# Results for sheets that contain germanium: minimum direct gap and electron affinity

The minimum direct gap and electron affinity of 8 sheets that contain germanium were computed at the LDA level with VASP. The table below gives the results.

```json
[
  {"crystal": "MgGe2O3", "form": "single layer", "minimum direct gap (eV)": 2.502, "electron affinity (eV)": 2.460},
  {"crystal": "GeC", "form": "turned 180°, C over Ge", "minimum direct gap (eV)": 1.935, "electron affinity (eV)": 3.454},
  {"crystal": "GeS", "form": "single layer", "minimum direct gap (eV)": 1.357, "electron affinity (eV)": 3.490},
  {"crystal": "GeTe", "form": "single layer", "minimum direct gap (eV)": 0.785, "electron affinity (eV)": 3.613},
  {"crystal": "GeBi2Te4", "form": "2 layers", "minimum direct gap (eV)": 0.475, "electron affinity (eV)": 4.453},
  {"crystal": "Sc2GeTe4", "form": "single layer", "minimum direct gap (eV)": 1.044, "electron affinity (eV)": 4.754},
  {"crystal": "GeBi2Te2S2", "form": "single layer", "minimum direct gap (eV)": 0.418, "electron affinity (eV)": 5.095},
  {"crystal": "TaVGeS6", "form": "single layer", "minimum direct gap (eV)": 0.364, "electron affinity (eV)": 5.565}
]
```

In general, the electron affinity was smaller where the minimum direct gap was larger. Against this, Sc2GeTe4 had a larger minimum direct gap than GeTe (1.044 eV and 0.785 eV), while its electron affinity was larger (4.754 eV and 3.613 eV). The 3 crystals that contain sulfur had a mean electron affinity of 4.717 eV. The others had a mean of 3.747 eV.